Values of band gap, effective electron mass and effective hole mass for 9 crystals that contain selenium follow. They were calculated with PBE in GPAW. The mean atomic mass is not calculated but follows from the formula.

| crystal | band gap (eV) | electron mass (mₑ) | mean atomic mass (u) | hole mass (mₑ) |
|---|---|---|---|---|
| KNaH2Se2 (Pm) | 2.28 | 0.316 | 37 | 0.781 |
| Mg3ZnCd2Se3S3 (Cm) | 1.65 | 0.166 | 58 | 0.415 |
| MgCd2SnSe4 (Pmm2) | 0.87 | 0.318 | 85 | 0.802 |
| Cs5AgSeS2 (Cm) | 0.85 | 0.347 | 102 | 2.588 |
| ZnCd2Te2Se (P3m1) | 0.40 | 0.055 | 104 | 0.150 |
| LuTa2BiSe8 (Cm) | 0.52 | 0.373 | 115 | 0.909 |
| InTlSe2 (I4/mcm) | 0.70 | 0.394 | 119 | 0.546 |
| GaTlTeSe (Fmmm) | 0.44 | 0.445 | 120 | 0.500 |
| Pb2SeS (Imma) | 0.32 | 0.158 | 131 | 0.120 |

In most cases a crystal with a larger band gap has a lower mean atomic mass. InTlSe2 is an exception: its band gap is larger than that of ZnCd2Te2Se (0.70 eV against 0.40 eV), yet its mean atomic mass is higher (119 u against 104 u). Of all entries, KNaH2Se2 has the largest band gap and Pb2SeS the smallest band gap, at 2.28 eV and 0.32 eV.